## The density of states near the Fermi level and Fermi velocity of crystals that contain cobalt

The table below holds the density of states near the Fermi level and Fermi velocity of 8 crystals that contain cobalt, obtained from revPBE calculations performed in SIESTA. Prior relaxation of the structures used PBEsol. The mean atomic mass is not a calculated result but follows from the chemical formula.

```
crystal    structure  mean atomic mass (u)  DOS within 0.2 eV of the Fermi level (states/eV per atom)  mean Fermi velocity (×10⁵ m/s)
FeCoNi          I4mm                  57.8                                                       1.07                            2.74
CoNi2Cu         P2/m                  60.0                                                       1.29                            2.42
CoCu2         I4/mmm                  62.0                                                       0.76                            3.76
CoNiCuMo       I-4m2                  69.3                                                       0.77                            2.87
CoPtO2          R-3m                  71.5                                                       0.17                            6.27
CoNiRu2         R-3m                  79.9                                                       1.27                            3.51
CoCuAg2         P2/m                  84.6                                                       0.87                            3.10
TaCo3     Cu3Au type                  89.4                                                       0.96                            2.60
```

- A higher density of states near the Fermi level mostly goes with a lower Fermi velocity.
- The trend does not hold for CoNiRu2 and CoNiCuMo. Although the density of states near the Fermi level of CoNiRu2 is higher (1.27 states/eV per atom versus 0.77 states/eV per atom), its Fermi velocity, 3.51 ×10⁵ m/s, is higher than that of CoNiCuMo, 2.87 ×10⁵ m/s.
- A mean density of states near the Fermi level of 1.10 states/eV per atom is found for the 4 crystals that contain nickel, against 0.69 states/eV per atom for all others.
- The highest density of states near the Fermi level belongs to CoNi2Cu (1.29 states/eV per atom), the lowest to CoPtO2 (0.17 states/eV per atom).